The 8 crystals of space group P-4m2 that contain chlorine below are listed with their lattice parameter c and effective electron mass, computed by PBE in the unnamed plane-wave code.

```
crystal       c (Å)  electron mass (mₑ)
Cs2Pb2I3Cl3  12.251               0.506
Cs2Cd2I3Cl3  11.447               0.152
Cs2Sn2I3Cl3  11.984               0.241
K2Cd2I3Cl3   15.304               0.306
Tl2Cd2I3Cl3  15.229               0.401
Cs2Sr2I3Cl3  12.295               0.382
Rb2Cd2I3Cl3  11.462               0.169
Cs2Ge2I3Cl3  11.376               0.180
```

The effective electron mass ranges from 0.152 mₑ for Cs2Cd2I3Cl3 to 0.506 mₑ for Cs2Pb2I3Cl3. The table shows a broad positive relation between lattice parameter c and effective electron mass: a larger lattice parameter c usually accompanies a larger effective electron mass. Counter to this, K2Cd2I3Cl3 combines a larger lattice parameter c than Cs2Pb2I3Cl3 (15.304 Å against 12.251 Å) with a smaller effective electron mass (0.306 mₑ against 0.506 mₑ). The effective electron mass increases steadily down the group: Cs2Ge2I3Cl3 0.180 mₑ, Cs2Sn2I3Cl3 0.241 mₑ, Cs2Pb2I3Cl3 0.506 mₑ.